This table covers 9 films with (11-20) faces that contain oxygen. Its columns hold the ionisation energy, mean nearest-neighbour distance and band gap, which we obtain from r2SCAN calculations in the unnamed code.

| crystal | crystal structure | film | ionisation energy (eV) | mean nearest-neighbour distance (Å) | band gap (eV) |
|---|---|---|---|---|---|
| Cs2O(11-20) | R-3m | 10.3 Å | 2.2 | 2.695 | 1.110 |
| La2O3(11-20) | P-3m1 | 3.9 Å | 4.2 | 2.242 | 3.175 |
| CaZnO2(11-20) | R-3m | 8.0 Å | 4.1 | 2.136 | 1.812 |
| CaSnO3(11-20) | R-3 | 11.0 Å | 6.5 | 2.079 | 2.903 |
| SrTa2O6(11-20) | P-31m | 5.3 Å | 6.9 | 1.942 | 4.934 |
| KBrO3(11-20) | R3m | 14.8 Å | 6.7 | 1.889 | 4.447 |
| LiTaO3(11-20) | R3c | 10.3 Å | 7.1 | 1.889 | 4.022 |
| LiNbO3(11-20) | R3c | 10.3 Å | 7.3 | 1.874 | 3.615 |
| MgTiO3(11-20) | R3c | 5.1 Å | 6.9 | 1.853 | 3.737 |

Where the ionisation energy is higher, the mean nearest-neighbour distance tends to be smaller. Compare SrTa2O6(11-20) and KBrO3(11-20). The ionisation energy of SrTa2O6(11-20) is higher, 6.9 eV against 6.7 eV, but its mean nearest-neighbour distance is larger: 1.942 Å against 1.889 Å. We find the largest mean nearest-neighbour distance for Cs2O(11-20), at 2.695 Å, and the smallest mean nearest-neighbour distance for MgTiO3(11-20), at 1.853 Å.